For 8 tin-doped crystals, the following table gives the distance to the site's neighbours and substitution energy. These values come from calculations with PET-OMAD-S, carried out in UPET.

<table>
<tr><th>crystal</th><th>crystal structure</th><th>defect</th><th>mean distance to neighbours (Å)</th><th>substitution energy (eV)</th></tr>
<tr><td>MgZnO2</td><td>P3m1</td><td>Sn-doped, cell of 36 atoms</td><td>2.24</td><td>1.724</td></tr>
<tr><td>Co3NiSi8</td><td>Pm-3m</td><td>Sn-doped, cell of 24 atoms</td><td>2.42</td><td>1.617</td></tr>
<tr><td>In6SbP5</td><td>Cm</td><td>Sn-doped, cell of 36 atoms</td><td>2.72</td><td>1.349</td></tr>
<tr><td>Al7As5P2</td><td>R3m</td><td>Sn-doped, cell of 42 atoms</td><td>2.56</td><td>1.137</td></tr>
<tr><td>Si5Ge3</td><td>Pmm2</td><td>Sn-doped, cell of 32 atoms</td><td>2.55</td><td>0.437</td></tr>
<tr><td>AlGaIn2SbAs3</td><td>Pmm2</td><td>Sn-doped, cell of 32 atoms</td><td>2.67</td><td>0.365</td></tr>
<tr><td>Ti2NbAl9</td><td>C2/m</td><td>Sn-doped, cell of 36 atoms</td><td>2.87</td><td>0.291</td></tr>
<tr><td>In3Sb2P</td><td>P3m1</td><td>Sn-doped, cell of 24 atoms</td><td>2.81</td><td>0.225</td></tr>
</table>

Crystals with a higher substitution energy tend to have a smaller distance to the site's neighbours, although this is a tendency rather than a strict rule. A counterexample is provided by Sn-doped In6SbP5, whose substitution energy of 1.349 eV is higher than the 0.437 eV of Sn-doped Si5Ge3, while its distance to the site's neighbours (2.72 Å) is nevertheless larger than the 2.55 Å of Sn-doped Si5Ge3.